Calculations with PBEsol in GPAW give the effective electron mass, band gap, density and minimum optical phonon frequency for the 8 crystals of space group P4/mmm that contain fluorine in the table below.

```
crystal  electron mass (mₑ)  band gap (eV)  density (g/cm³)  min. optical phonon at Γ (cm⁻¹)
CsKF2                  0.48          5.025            3.751                            -28.1
Tl2BrF                 0.40          1.161            7.025                           -116.8
CsTlF2                 0.43          2.872            6.552                           -141.5
CsNaF2                 0.52          3.962            3.715                           -165.9
CsAgF2                 0.42          1.305            5.578                           -171.0
CsGeI2F                0.11          0.511            4.920                           -296.0
LaH2F                  0.91          1.946            2.719                           -302.6
ScH2F                  0.94          2.015            1.828                           -351.2
```

The density ranges from 1.828 g/cm³ for ScH2F up to 7.025 g/cm³ for Tl2BrF. On the whole, the density is lower where the effective electron mass is larger, although this is a tendency and not a strict rule. One exception: CsTlF2 has a larger effective electron mass than CsGeI2F (0.43 mₑ against 0.11 mₑ), while its density is higher (6.552 g/cm³ against 4.920 g/cm³).

Newcomers sometimes take the negative values in a phonon table at face value. They are imaginary frequencies, and they tell us that the structure cannot be stable in this form.